## Calculated Young's modulus, volume per atom and Fermi velocity for crystals that contain niobium

Using VASP with r2SCAN, we computed the Young's modulus, volume per atom and Fermi velocity of 10 crystals that contain niobium. The table gives the values.

```
crystal   structure  Young's modulus (GPa)  volume per atom (Å³)  mean Fermi velocity (×10⁵ m/s)
TiNbN2         Pmm2                    450                10.320                           2.854
NbC         WC type                    255                11.592                           3.737
TiNbSi2      P4/mmm                    126                16.786                           4.134
NbSe      NiAs type                    209                17.810                           4.994
TaNbSi2      P4/mmm                    192                16.907                           5.956
NbRh         P4/mmm                    221                15.632                           6.326
NbIr3    Cu3Au type                    539                14.878                           6.510
NbMoC2       P4/mmm                    490                10.810                           7.004
NbW            Cmmm                    198                16.785                           7.205
NbSi           Cmmm                    219                15.678                           7.919
```

The Young's modulus ranged from 126 GPa for TiNbSi2 to 539 GPa for NbIr3. On the whole, the Young's modulus tended to be lower where the volume per atom was larger. Comparing NbSe with TiNbSi2 gave an exception. NbSe had a larger volume per atom, 17.810 Å³ against 16.786 Å³, and still a Young's modulus that was higher, 209 GPa against 126 GPa. For the 3 crystals that contain silicon, the mean Young's modulus came to 179 GPa, compared with 337 GPa for the others.